Calculations with PBE in VASP gave the density and volume per atom of the 15 crystals that contain arsenic in this table.

```
crystal   structure  density (g/cm³)  volume per atom (Å³)
AlIn3As4      P-4m2              5.0                 28.00
BeSnAs4       F-43m              5.6                 20.97
Al5InAs6       P31m              4.0                 24.42
TiAsS3         C2/m              3.0                 24.53
SbAs      rock salt              6.5                 24.97
Ga3AlAs4         Cm              4.7                 23.69
InAsS4       P4/mmm              2.4                 36.36
Bi2As        I4/mmm              9.8                 27.78
BeAs      CsCl type              5.0                 14.07
NaAs3H4        R-3m              3.7                 14.12
Sc2AsSe       P-4m2              3.6                 28.06
GaAs      rock salt              6.1                 19.72
Sn4AsSe        P4mm              6.4                 27.13
GaAs       wurtzite              5.1                 23.76
Ga3BAs4        Amm2              5.1                 21.13
```

The density gives no clear guide to the volume per atom here. For any crystal, density equals mean atomic mass over volume per atom. In u and Å³ this ratio, times 1.6605, is in g/cm³.

Of these, InAsS4 has the largest volume per atom (36.36 Å³) and BeAs the smallest volume per atom (14.07 Å³). The mean volume per atom is 29.59 Å³ among the 3 crystals that contain indium and 22.49 Å³ among the rest. A near-equal density (5.0 g/cm³ against 5.1 g/cm³) does not give BeAs and GaAs (wurtzite) a similar volume per atom. It is 14.07 Å³ for BeAs and 23.76 Å³ for GaAs (wurtzite).